The table below lists formation energy, Fermi velocity, mean nearest-neighbour distance and density of states near the Fermi level for 8 crystals of space group P3m1 that contain silver, all calculated with optB88-vdW in VASP.

| crystal | formation energy (eV/atom) | mean Fermi velocity (×10⁵ m/s) | mean nearest-neighbour distance (Å) | DOS within 0.2 eV of the Fermi level (states/eV per atom) |
|---|---|---|---|---|
| TiIn2Ag | 0.1144 | 2.7 | 2.9545 | 0.74 |
| TiAl2Ag | -0.0468 | 2.3 | 2.8183 | 0.95 |
| TiCuAg | 0.0880 | 3.1 | 2.7105 | 0.88 |
| CuAgRhIr | 0.1421 | 3.7 | 2.6822 | 0.98 |
| CuAgIrRu | 0.1717 | 4.5 | 2.6641 | 0.82 |
| CuAgRu | 0.3261 | 3.8 | 2.6534 | 0.98 |
| AlCuAg | -0.0243 | 9.4 | 2.6289 | 0.31 |
| AlCuAgIr | -0.1418 | 6.6 | 2.5836 | 0.42 |

TiIn2Ag comes out with the largest mean nearest-neighbour distance, 2.9545 Å. The smallest mean nearest-neighbour distance belongs to AlCuAgIr, at 2.5836 Å. There is a general tendency for a higher Fermi velocity to come with a smaller mean nearest-neighbour distance. Compare TiIn2Ag with TiAl2Ag: Fermi velocity is 2.7 ×10⁵ m/s and 2.3 ×10⁵ m/s, mean nearest-neighbour distance is 2.9545 Å and 2.8183 Å. So TiIn2Ag has the higher Fermi velocity but the larger mean nearest-neighbour distance.